Crystals that contain sulfur: calculated minimum direct gaps

For 11 crystals that contain sulfur, we calculated the minimum direct gaps using PBE0 as implemented in PySCF 2.15.1, and the results are collected here. The geometries used here come from earlier relaxations with rev-vdW-DF2. Unlike the other columns, the mean atomic mass follows from the composition.

```
crystal  structure  mean atomic mass (u)  minimum direct gap (eV)
Ge4Se3S         Pm                  69.9                    2.284
W2Te3S        P3m1                 130.4                    1.638
ZnCdSeS      P-6m2                  72.2                    1.617
GePbSeS         Pm                  97.7                    1.852
GeS           Pnma                  52.3                    2.538
ZnSnSeS      P-6m2                  73.8                    2.262
Mo2Te3S       P3m1                 101.1                    1.526
ZnGeSeS      P-6m2                  62.3                    1.739
WMoS4        P-6m2                  68.0                    2.800
GeS       wurtzite                  52.3                    2.695
Sn4Se3S         Pm                  93.0                    1.903
```

As a general tendency, the mean atomic mass is lower in crystals whose minimum direct gap is larger. Compare GePbSeS and ZnCdSeS: the minimum direct gap is larger for GePbSeS (1.852 eV against 1.617 eV), while the mean atomic mass of GePbSeS is higher (97.7 u against 72.2 u).